Crystals of space group Cm: effective hole mass, mean nearest-neighbour distance and band gap

The table lists the effective hole mass, mean nearest-neighbour distance and band gap of 9 crystals of space group Cm, calculated with PBEsol in the unnamed plane-wave code. These calculations say nothing about whether each crystal can be made. Some of them have never been more than hypothetical.

| crystal | hole mass (mₑ) | mean nearest-neighbour distance (Å) | band gap (eV) |
|---|---|---|---|
| Al4GaAs5 | 0.20 | 2.46 | 1.3 |
| TaVMoO8 | 2.32 | 1.79 | 1.1 |
| Al2GaCd3Sb3Te3 | 0.12 | 2.69 | 0.6 |
| Y2ScGaN4 | 0.59 | 2.17 | 0.7 |
| Al2In3SbP4 | 0.32 | 2.46 | 0.8 |
| Mg4Zn2Te3S3 | 0.39 | 2.46 | 1.1 |
| Zr3HfSi4C8 | 1.81 | 1.96 | 0.5 |
| AlGa5P6 | 0.23 | 2.36 | 1.5 |
| Ca3NbVO8 | 2.43 | 1.89 | 3.5 |

Ca3NbVO8 has the largest band gap, at 3.5 eV. Zr3HfSi4C8 has the smallest, at 0.5 eV. The band gap varies without a clear pattern when the crystals are ordered by mean nearest-neighbour distance.